### The densities of states near the Fermi level of crystals of space group P3m1

Calculations with PBE, carried out in GPAW, provide the densities of states near the Fermi level of the 10 crystals of space group P3m1 listed in the table below. Prior to these calculations, the crystal structures were relaxed with PBEsol. It should be kept in mind that the mean atomic mass follows from the formula and is therefore not an outcome of the calculations.

| crystal | DOS within 0.2 eV of the Fermi level (states/eV per atom) | mean atomic mass (u) |
|---|---|---|
| Si3Ge4Sn | 0.03 | 62 |
| GaB2SbN2 | 0.15 | 40 |
| SiGeC | 0.18 | 38 |
| Al3CuPt | 0.20 | 68 |
| Ge3Sn2C3 | 0.32 | 61 |
| CoNiRuSi6 | 0.35 | 43 |
| HfTiNbN3 | 0.38 | 60 |
| TaSi2C3 | 0.39 | 46 |
| Ta2CoCuSn2 | 0.72 | 120 |
| Al2GaCo2 | 0.79 | 48 |

No clear connection between the mean atomic mass and the density of states near the Fermi level can be discerned in these data. The present calculations say nothing about whether each crystal can be synthesised, and certain of them exist only on paper.